**Table of band gap and effective hole mass for crystals that contain lithium**

For 6 crystals that contain lithium, band gap and effective hole mass were calculated with PBE using FLEUR MaX-R8.1. The results are listed below. The calculations used structures previously relaxed with PBEsol. The mean atomic mass is not a calculated result. It follows from the formula.

| crystal | band gap (eV) | mean atomic mass (u) | hole mass (mₑ) |
|---|---|---|---|
| Li2TaNbO6 (P4/mmm) | 1.7 | 38.4 | 1.8 |
| Li3Sb (P6_3/mmc) | 0.5 | 35.6 | 0.4 |
| LiBiO3 (C2/m) | 1.2 | 52.8 | 1.7 |
| Li3Sb (Fm-3m) | 0.7 | 35.6 | 0.3 |
| LiSbTe2 (R-3m) | 0.7 | 96.0 | 0.6 |
| LiSbSe2 (R-3m) | 0.6 | 71.7 | 0.7 |

Band gap and effective hole mass tend to rise together: where band gap is larger, effective hole mass is usually larger. The tendency does not hold for Li3Sb (Fm-3m) and LiSbSe2. With band gap values of 0.7 eV and 0.6 eV, the effective hole mass of Li3Sb (Fm-3m) is smaller: 0.3 mₑ against 0.7 mₑ. The largest band gap in the table belongs to Li2TaNbO6 at 1.7 eV, the smallest to Li3Sb (P6_3/mmc) at 0.5 eV.